This table collects the band gap, bulk modulus and mean nearest-neighbour distance of 8 crystals that contain selenium. The values come from WC calculations carried out in GPAW 26.7.0. The mean atomic mass follows directly from each formula and is not a calculated quantity.

| crystal | band gap (eV) | bulk modulus (GPa) | mean atomic mass (u) | mean nearest-neighbour distance (Å) |
|---|---|---|---|---|
| Mg2SeS (P-4m2) | 2.69 | 53 | 39.9 | 2.4869 |
| MgSe (zinc blende) | 2.51 | 48 | 51.6 | 2.5711 |
| Al2TeSeS (Cc) | 2.45 | 26 | 58.5 | 2.3733 |
| AlGaTeSeS (Cc) | 1.79 | 25 | 67.1 | 2.3794 |
| Sr2TeSe (P4/mmm) | 1.75 | 40 | 95.5 | 3.2104 |
| CdSe (zinc blende) | 0.45 | 53 | 95.7 | 2.6309 |
| Te3Se5 (Pm-3m) | 0.00 | 71 | 97.2 | 2.9300 |
| TeSe (P4/mmm) | 0.00 | 50 | 103.3 | 2.8671 |

Sr2TeSe shows the largest mean nearest-neighbour distance of the set, 3.2104 Å, and Al2TeSeS the smallest, 2.3733 Å. Crystals with a larger band gap tend to have a smaller mean nearest-neighbour distance. The trend does not hold for Mg2SeS against Al2TeSeS. Although Mg2SeS has a larger band gap, 2.69 eV compared with 2.45 eV, its mean nearest-neighbour distance of 2.4869 Å is larger than the 2.3733 Å of Al2TeSeS.